# Crystals that contain bismuth: Poisson's ratio and Young's modulus

The table lists the Poisson's ratio and Young's modulus of 14 crystals that contain bismuth, which we calculate with PET-OMAD-S in UPET.

<table>
<tr><th>crystal</th><th>Poisson's ratio</th><th>Young's modulus (GPa)</th></tr>
<tr><td>BiPO4 (I4_1/a)</td><td>0.38</td><td>102.37</td></tr>
<tr><td>In2BBi2P (I-4m2)</td><td>0.34</td><td>51.05</td></tr>
<tr><td>Bi2SeO2 (I4/mmm)</td><td>0.34</td><td>81.70</td></tr>
<tr><td>Zr2GaBi (Amm2)</td><td>0.34</td><td>96.66</td></tr>
<tr><td>KBi2 (cubic Laves)</td><td>0.33</td><td>31.60</td></tr>
<tr><td>HgBiAs (R3m)</td><td>0.33</td><td>25.86</td></tr>
<tr><td>LuScBiSb (R3m)</td><td>0.32</td><td>59.20</td></tr>
<tr><td>AlGa3Bi2As2 (Cmm2)</td><td>0.29</td><td>63.60</td></tr>
<tr><td>Ba2YBiO6 (Fm-3m)</td><td>0.26</td><td>174.23</td></tr>
<tr><td>RbBiS2 (R-3m)</td><td>0.25</td><td>58.36</td></tr>
<tr><td>Ba2Mg4Bi3As (Cm)</td><td>0.25</td><td>53.93</td></tr>
<tr><td>Li9BiSb2 (Immm)</td><td>0.22</td><td>52.22</td></tr>
<tr><td>Ca2Bi (I4/mmm)</td><td>0.20</td><td>57.16</td></tr>
<tr><td>Sr2CaBiN (P4/mmm)</td><td>0.17</td><td>93.00</td></tr>
</table>

No consistent trend links the Poisson's ratio to the Young's modulus among the crystals listed. The Poisson's ratio ranges from 0.17 for Sr2CaBiN to 0.38 for BiPO4.